# Results for films with (11-20) faces: ionisation energy, electron affinity and band gap

Using VASP at the revTPSS level, I obtained the ionisation energy, electron affinity and band gap of 8 films with (11-20) faces, as listed below. The structures used here had already been relaxed with PBE.

| crystal | crystal structure | film | ionisation energy (eV) | electron affinity (eV) | band gap (eV) |
|---|---|---|---|---|---|
| BaSrF4(11-20) | R-3m | 4.3 Å | 6.893 | 0.875 | 6.0 |
| LaCuO2(11-20) | – | 8 Å, La at the surface | 3.609 | 1.405 | 2.2 |
| InAlSb2(11-20) | R3m | 4.5 Å | 5.043 | 3.745 | 1.3 |
| B2SbAs(11-20) | R3m | 7.2 Å | 4.976 | 4.610 | 0.4 |
| SiGe(11-20) | P-3m1 | 11.9 Å, H-capped | 4.524 | 3.549 | 1.0 |
| InN(11-20) | wurtzite | 9.0 Å | 5.270 | 4.895 | 0.4 |
| ZnHg4Se5(11-20) | R3m | 8.7 Å | 5.499 | 4.654 | 0.8 |
| Mg4CdS5(11-20) | R3m | 4.1 Å | 6.597 | 3.203 | 3.4 |

Crystals with a larger electron affinity mostly have a smaller band gap. One counterexample is InAlSb2(11-20) compared with SiGe(11-20). Its electron affinity is larger (3.745 eV versus 3.549 eV), while its band gap is larger (1.3 eV versus 1.0 eV).